Here is a table of 8 point defects in crystals that contain germanium with their outward shift of the neighbours, maximum shift of a host atom, maximum gap near the Fermi level and defect formation energy, all calculated with PBEsol in VASP.

| crystal | crystal structure | defect | mean outward shift of neighbours (Å) | max. shift of a host atom (Å) | max. gap near the Fermi level (eV) | defect formation energy (eV) |
|---|---|---|---|---|---|---|
| HfSi2GeO8 | Pmm2 | O vacancy (site 4 of 8), cell of 23 atoms | 0.064 | 0.454 | 2.07 | 4.854 |
| Si3Ge3N8 | R3 | Ge-on-Si antisite, cell of 28 atoms | 0.090 | 0.097 | 2.95 | 2.299 |
| Mg2GeO4 | spinel | O vacancy, cell of 27 atoms | -0.160 | 0.160 | 2.09 | 4.616 |
| Al4GeO8 | C2/m | Al vacancy (4-fold site), cell of 25 atoms | 0.155 | 0.245 | 3.62 | 12.284 |
| Ge2SiN4 | Imma | N vacancy (next to 2 Ge and 2 Si), cell of 27 atoms | 0.010 | 0.130 | 1.25 | 3.262 |
| SiGe2SnO8 | Imm2 | Ge vacancy (site 2 of 2), cell of 35 atoms | 0.098 | 0.271 | 1.94 | 11.173 |
| Rb4GeS4 | P-43m | Ge vacancy, cell of 35 atoms | 0.766 | 0.766 | 2.32 | 5.767 |
| Si3GeO8 | Cmmm | Ge-on-Si antisite (site 1 of 2), cell of 24 atoms | 0.065 | 0.081 | 3.73 | 3.313 |

The largest maximum shift of a host atom in the table belongs to the Ge vacancy in Rb4GeS4 (0.766 Å), and the smallest to the Ge-on-Si antisite in Si3GeO8 (0.081 Å). On the whole, the defect formation energy rises along with the maximum shift of a host atom: where the maximum shift of a host atom is larger, the defect formation energy is usually higher too. The trend does not hold everywhere. The O vacancy in HfSi2GeO8 has a larger maximum shift of a host atom than the Al vacancy in Al4GeO8 (0.454 Å vs. 0.245 Å), and still its defect formation energy (4.854 eV) is lower than that of the Al vacancy in Al4GeO8 (12.284 eV).

The energies given are for neutral defects, taking the pure elements as the source and sink of atoms.